**Crystals of four elements: net spin moments per atom**

The following table holds calculated values. It gives the net spin moments per atom for 15 crystals of four elements. The calculations used PBEsol in FLEUR MaX-R8.1. Before these calculations, the structures were relaxed with another method. That method was LDA. Mean atomic mass comes directly from the formula. The calculations do not produce it.

| crystal | structure | mean atomic mass (u) | net moment per atom (μB) |
|---|---|---|---|
| HfTiVO6 | P3m1 | 41.5 | 0.111 |
| Mn2FeAuO4 | Pmmm | 53.3 | 1.352 |
| CoNiCuPt | Pmmm | 94.1 | 0.667 |
| Mn2CoIrSi2 | Pmc2_1 | 69.5 | 0.989 |
| Mn6ZnInN2 | P4/mmm | 53.8 | 0.687 |
| Mn2Co4GeSb | R-3m | 67.5 | 1.361 |
| TiFeCoRe | P4mm | 87.2 | 0.571 |
| SrFeSO2 | P4/mmm | 41.5 | 0.708 |
| Fe2CoNi2Pd3 | Pmmm | 75.9 | 1.245 |
| Mn6ZnCuN2 | P4/mmm | 48.7 | 0.739 |
| CoNi4Pt2Ru | Pmmm | 98.1 | 0.306 |
| NaTiSeS | Pmm2 | 45.5 | 0.232 |
| Mn6ZnAuN2 | P4/mmm | 62.0 | 0.980 |
| Al7CoCu4Ir4 | Cmm2 | 79.4 | 0.144 |
| TiMn2AuO4 | Pmmm | 52.3 | 1.166 |

Among these crystals, the net spin moment per atom is largest for Mn2Co4GeSb (1.361 μB). It is smallest for HfTiVO6 (0.111 μB). Knowing the net spin moment per atom of a crystal here says little about its mean atomic mass. 7 crystals in the table contain manganese. Their mean net spin moment per atom is 1.039 μB. The mean for the other crystals is 0.498 μB.